## Results for band gap and volume per atom of crystals of space group R3

Calculated values of the band gap and volume per atom are reported here for 6 crystals of space group R3. All calculations were carried out in the unnamed code at the r2SCAN level.

```
crystal,band gap (eV),volume per atom (Å³)
Sc3GaO6,4.897,11.147
Sc3AlO6,4.920,10.787
ZrHf3WMoN6,0.000,11.350
LiNb2AgO6,2.575,11.658
Sc3InO6,4.643,11.952
Pt4Bi3Sb5,0.000,24.005
```

- Crystals with a larger volume per atom tend to have a smaller band gap.
- One exception is given by Sc3InO6, whose volume per atom (11.952 Å³) is larger than that of ZrHf3WMoN6 (11.350 Å³) while its band gap (4.643 eV) is larger than that of ZrHf3WMoN6 (0.000 eV).
- A clear difference in band gap is found between Sc3GaO6 (4.897 eV) and ZrHf3WMoN6 (0.000 eV), despite a nearly identical volume per atom of 11.147 Å³ and 11.350 Å³.